### Crystals that contain vanadium: mean nearest-neighbour distance, net spin moment per atom and density

Here are the mean nearest-neighbour distance, net spin moment per atom and density of 10 crystals that contain vanadium, as obtained from PBE calculations with GPAW.

| crystal | structure | mean nearest-neighbour distance (Å) | net moment per atom (μB) | density (g/cm³) |
|---|---|---|---|---|
| Ti3VO8 | Cm | 1.8461 | 0.083 | 3.680 |
| VGaSiC | P3m1 | 2.0307 | 0.121 | 4.336 |
| VO2 | P4_2nm | 1.8397 | 0.000 | 4.550 |
| Zr2HfVS8 | P-4m2 | 2.5238 | 0.085 | 4.676 |
| VFeO3 | R32 | 1.9583 | 0.001 | 5.062 |
| Ti2VWO8 | C2/m | 1.9581 | 0.232 | 5.814 |
| VCo2MoSi2 | Fmm2 | 2.3691 | 0.049 | 6.316 |
| V2GaAg4Si | R-3m | 2.7616 | 0.595 | 7.994 |
| V4W4Si3Sn | P-43m | 2.5611 | 0.307 | 8.763 |
| ScHf2V | Pmm2 | 2.9899 | 0.245 | 9.068 |

The extremes of the net spin moment per atom are V2GaAg4Si at 0.595 μB and VO2 at 0.000 μB. There is a tendency for the mean nearest-neighbour distance to be larger where the net spin moment per atom is larger. Ti2VWO8 has a larger net spin moment per atom than VCo2MoSi2 (0.232 μB vs. 0.049 μB), yet the mean nearest-neighbour distance of Ti2VWO8 is smaller: 1.9581 Å vs. 2.3691 Å. The 4 crystals that contain silicon have a mean net spin moment per atom of 0.268 μB, against 0.108 μB for the rest.